The table that follows reports the change in volume per atom and distance to the site's neighbours of 7 point defects in crystals that contain silicon, each calculated with PBEsol in VASP 6.6.1.

| crystal | crystal structure | defect | change in volume (%) | mean distance to neighbours (Å) |
|---|---|---|---|---|
| CoSi | P2_13 | 6.25% Sb | 5.02 | 2.660 |
| Si7Sn | R3m | 3.57% Al | 0.65 | 2.461 |
| HfCoNiSi2 | I-4m2 | 20% Au | 2.83 | 2.403 |
| CoNi3Si8 | Cmmm | Cu-doped, cell of 24 atoms | 1.74 | 2.385 |
| BeSiAs2 | I-42d | S-doped, cell of 32 atoms | -1.13 | 2.265 |
| Si3Ge2 | R-3m | B-doped, cell of 30 atoms | -2.82 | 2.117 |
| SiGe3O8 | Pmmm | Ga-doped, cell of 48 atoms | 0.57 | 1.925 |

Among these crystals, CoSi with 6.25% Sb has the largest change in volume per atom at 5.02 %, while B-doped Si3Ge2 has the smallest at -2.82 %. As a rule, though not without exceptions, a larger change in volume per atom goes along with a larger distance to the site's neighbours in this set. Compare HfCoNiSi2 with 20% Au with Si7Sn with 3.57% Al. The change in volume per atom is larger for HfCoNiSi2 with 20% Au (2.83 % against 0.65 %), but the distance to the site's neighbours of HfCoNiSi2 with 20% Au is smaller (2.403 Å against 2.461 Å). Averaged over the 3 crystals that contain cobalt, the change in volume per atom is 3.20 %, compared with -0.68 % for the remaining ones.